# Density and volume per atom in crystals of space group Imma, computed values

For 11 crystals of space group Imma, density and volume per atom were computed using MACE-MPA-0 in MACE, and the results are collected below. Unlike the other columns, the mean atomic mass needs no calculation, only the formula.

```
crystal     density (g/cm³)  volume per atom (Å³)  mean atomic mass (u)
BaCu2PbTe4              6.6                 31.06                 122.8
LaIn2                   7.1                 28.62                 122.8
Si2Ge                   3.3                 21.29                  42.9
SnSO                    4.8                 19.07                  55.6
TbAl4                   4.7                 19.04                  53.4
InCu                    8.1                 18.19                  89.2
LaMnCo                  7.9                 17.78                  84.3
MgSn2O4                 5.5                 14.17                  46.5
TiVMn                   6.1                 13.91                  51.2
MgZrO3                  4.4                 12.30                  32.7
AlInO3                  6.1                 10.29                  38.0
```

Between AlInO3 (10.29 Å³) and BaCu2PbTe4 (31.06 Å³) lies the whole spread of volume per atom in this table. The volume per atom mostly follows the mean atomic mass: the higher the one, the larger the other, with some exceptions.

Not every pair fits. LaMnCo has 84.3 u for the mean atomic mass and Si2Ge has 42.9 u, but the volume per atom of LaMnCo (17.78 Å³) is smaller than that of Si2Ge (21.29 Å³). Likewise for InCu against SnSO: the mean atomic mass of InCu is higher, 89.2 u against 55.6 u, yet its volume per atom is smaller, 18.19 Å³ against 19.07 Å³. Splitting the table, the 4 crystals that contain oxygen give a mean volume per atom of 13.96 Å³, and the remaining ones 21.41 Å³.